Volume per atom and net spin moment per atom across crystals of space group Cmm2

We ran r2SCAN calculations in VASP 6.6.1 on 10 crystals of space group Cmm2, and what you see in the table are the resulting volume per atom and net spin moment per atom. You get the mean atomic mass straight from the formula, so it isn't a calculated result.

```
crystal     volume per atom (Å³)  net moment per atom (μB)  mean atomic mass (u)
HfTiV2Se8                   22.8                       0.2                 80.00
Ti2VWSe8                    22.3                       0.2                 80.19
FeCu3Se2S2                  20.0                       0.4                 58.57
HfTiV2S8                    19.6                       0.2                 48.73
Hf2NbFeO8                   11.8                       0.4                 52.81
Hf2TaVO8                    11.8                       0.2                 59.74
TaNb2VO8                    11.6                       0.3                 45.47
Nb2VWO8                     11.3                       0.2                 45.72
TaFeO4                      11.2                       0.8                 50.13
Ti2NbVO8                    10.7                       0.2                 30.63
```

Among these crystals, HfTiV2Se8 has the largest volume per atom, 22.8 Å³, while Ti2NbVO8 has the smallest, 10.7 Å³. Now compare volume per atom with mean atomic mass: crystals with a larger volume per atom mostly have a higher mean atomic mass too. If you compare TaNb2VO8 with TaFeO4, it goes against the trend. TaNb2VO8 has the larger volume per atom (11.6 Å³ against 11.2 Å³), and still its mean atomic mass (45.47 u) is lower than that of TaFeO4 (50.13 u). For the volume per atom, the 6 crystals that contain oxygen give a mean of 11.4 Å³, and all the others a mean of 21.2 Å³.